Calculated volume per atom and formation energy are given for 13 crystals of three elements. The calculations were done with PBEsol in GPAW 26.7.0. The mean atomic mass was not calculated here. It is given by the chemical formula alone.

| crystal | mean atomic mass (u) | volume per atom (Å³) | formation energy (eV/atom) |
|---|---|---|---|
| Au2PdSn (P-6m2) | 155 | 20.379 | -0.0028 |
| NbW3Si8 (P2/m) | 72 | 13.648 | -0.4758 |
| InCo2P (P2_1) | 66 | 13.498 | -0.2130 |
| Ba2PbBi2 (Cmc2_1) | 180 | 39.771 | -0.7074 |
| CoReSi2 (P2_1) | 75 | 12.329 | -0.4611 |
| CoAsS (P2_13) | 55 | 13.909 | -0.5756 |
| Sr2AlPd2 (Fdd2) | 83 | 23.973 | -0.6403 |
| TaNbSi2 (R-3m) | 83 | 16.626 | -0.1646 |
| ZrRuP (Pnma) | 74 | 14.952 | -1.2194 |
| ZrTiC2 (P4/nmm) | 41 | 11.402 | -0.8526 |
| MgZn2O3 (I-4m2) | 34 | 11.828 | -1.8498 |
| GaIn2Te3 (P-3m1) | 114 | 27.401 | -0.2702 |
| ZnSiP2 (R3m) | 39 | 18.928 | -0.1985 |

- Of all entries, the volume per atom of Ba2PbBi2 is largest (39.771 Å³). That of ZrTiC2 is smallest (11.402 Å³).
- Crystals with a larger volume per atom mostly have a higher mean atomic mass as well. This is a tendency, not a strict rule.
- ZnSiP2 is an exception. Its volume per atom is larger than that of CoReSi2 (18.928 Å³ against 12.329 Å³). Yet its mean atomic mass, 39 u, is lower than that of CoReSi2, 75 u.